The following table contains calculated values: the minimum direct gaps of 14 crystals that contain gallium, obtained with HSE06@PBE in GPAW 26.7.0. All structures were first relaxed with r2SCAN, and the calculations were then performed on them. Of the quantities listed, only the mean atomic mass is obtained from the formula rather than from the calculations.

```
crystal            mean atomic mass (u)  minimum direct gap (eV)
Ga3AsP2 (P3m1)                       58                     2.07
GaInO3 (R32)                         47                     3.37
AlGa3In2N6 (P31m)                    46                     2.40
GaAlSb2 (P-4m2)                      85                     1.11
AlGa4In3P8 (Pm)                      56                     1.80
Ga2CdS4 (spinel)                     54                     2.57
GaAlN2 (Pca2_1)                      31                     4.35
Al2Ga2InN5 (Cm)                      38                     2.88
Ga7InAs8 (Pm)                        75                     0.99
Ga2PbTe4 (Cccm)                     122                     1.38
Al2Ga3Sb5 (Imm2)                     87                     1.14
Al2Ga2AsP3 (Cm)                      45                     2.35
Y2GaInS6 (P-6m2)                     55                     1.26
GaInAsP (Cm)                         73                     0.80
```

On the whole, the crystals with the higher mean atomic mass are those with the smaller minimum direct gap. Not every pair follows this pattern. For Ga2PbTe4 the mean atomic mass is 122 u and for GaInAsP it is 73 u, so Ga2PbTe4 has the higher mean atomic mass, yet the minimum direct gap of Ga2PbTe4, 1.38 eV, is larger than the 0.80 eV of GaInAsP. Of the crystals listed, GaAlN2 has the largest minimum direct gap, 4.35 eV, and GaInAsP the smallest, 0.80 eV. Whether all of these crystals can actually be made is not shown by calculations of this kind, and some of them exist only on paper.